For 6 crystals that contain iodine, the volume per atom, static permittivity and electronic permittivity are given in the following table. The values were obtained from calculations with PBE in VASP.

```
crystal,structure,volume per atom (Å³),static relative permittivity,electronic relative permittivity
Na3I2Br,P-3m1,32.1,8,3.19
LiIO3,P6_3,13.9,8,3.64
CsNaICl,R3m,39.3,8,2.80
NaIO4,I4_1/a,15.0,9,3.11
K2IBr,P4/mmm,37.0,12,3.03
Cd4P6ICl,C2,24.1,17,9.57
```

A larger volume per atom mostly goes with a lower electronic permittivity in this table, but not in every case. An exception to this tendency is formed by Na3I2Br and NaIO4. The volume per atom of Na3I2Br is larger (32.1 Å³ against 15.0 Å³), yet its electronic permittivity (3.19) is higher than that of NaIO4 (3.11). The volume per atom ranges from 13.9 Å³ for LiIO3 to 39.3 Å³ for CsNaICl.